The table below lists the electron affinity and minimum direct gap of 7 films that contain cadmium, calculated with AM05 in SIESTA. Each crystal structure was first relaxed with PBE, and the calculations were then performed on the relaxed structures.

```
crystal          crystal structure    film  electron affinity (eV)  minimum direct gap (eV)
CdHg4Se5(100)                I-4m2   8.9 Å                   4.578                    0.908
CdTe(10-10)               wurtzite  12.1 Å                   3.990                    1.321
Cd4SeS3(11-20)                P3m1   6.4 Å                   3.870                    2.124
CdZnS2(11-20)                 P3m1   8.0 Å                   3.809                    2.330
ZnCd2Te3(11-20)               P3m1   9.1 Å                   3.673                    1.629
MgCdSe2(11-20)                P3m1   6.5 Å                   3.612                    2.374
Mg4CdSe5(11-20)                R3m   6.4 Å                   3.280                    2.445
```

If the crystals are compared in pairs, the one with the larger minimum direct gap usually has the smaller electron affinity. The trend does not hold everywhere. Compare Cd4SeS3(11-20) and ZnCd2Te3(11-20), with a minimum direct gap of 2.124 eV and 1.629 eV respectively. Although Cd4SeS3(11-20) has the larger minimum direct gap, its electron affinity of 3.870 eV is larger than the 3.673 eV found for ZnCd2Te3(11-20). At the top of the range for minimum direct gap is Mg4CdSe5(11-20), with 2.445 eV. At the bottom is CdHg4Se5(100), with 0.908 eV.